# Computed defect formation energy and maximum shift of a host atom of point defects in crystals that contain arsenic

Calculations with LDA in VASP 6.6.1 gave the defect formation energy and maximum shift of a host atom for 14 point defects in crystals that contain arsenic, which are tabulated below.

| crystal | crystal structure | defect | defect formation energy (eV) | max. shift of a host atom (Å) |
|---|---|---|---|---|
| In6SbAs3N2 | P3m1 | N vacancy (site 2 of 2), cell of 35 atoms | -0.405 | 0.949 |
| GaInAs2 | P-4m2 | In-on-Ga antisite, cell of 32 atoms | 0.192 | 0.140 |
| Al5SbAs3P | R3m | Sb-on-P antisite, cell of 40 atoms | 0.995 | 0.223 |
| AlGaIn2SbAs3 | Pm | As-on-In antisite (next to 2 As and 2 Sb), cell of 32 atoms | 1.240 | 0.087 |
| In2Pt10AsP | Pmmm | As-on-In antisite, cell of 28 atoms | 1.916 | 0.035 |
| Al2InSb2As | I-4m2 | In interstitial, cell of 31 atoms | 2.059 | 0.286 |
| GaInAsP | R3m | Ga interstitial, +1.5% biaxial strain in the (0001) plane, cell of 29 atoms | 2.132 | 0.094 |
| AlIn5As6 | P3m1 | Al interstitial, cell of 37 atoms | 2.288 | 0.693 |
| AlAs | wurtzite | As-on-Al antisite, cell of 36 atoms | 3.163 | 0.126 |
| Al6Sb2As3P | Pmm2 | As vacancy (site 2 of 3), cell of 23 atoms | 3.405 | 1.048 |
| Al2In2As3P | R3m | Al vacancy (next to 1 As and 3 P), cell of 31 atoms | 3.464 | 2.084 |
| AlInAsP | Pmm2 | In vacancy, cell of 31 atoms | 3.775 | 0.540 |
| Li6SbAs | R-3m | As vacancy, cell of 31 atoms | 3.888 | 0.142 |
| Ga3AsP2 | I-4m2 | Ga vacancy (next to 4 P), cell of 29 atoms | 4.203 | 0.201 |

No clear relation between the maximum shift of a host atom and the defect formation energy was found in this table. The defect formation energy of the In-on-Ga antisite in GaInAs2 (0.192 eV) and that of the As vacancy in Li6SbAs (3.888 eV) differed clearly, although their maximum shift of a host atom was nearly the same, at 0.140 Å and 0.142 Å.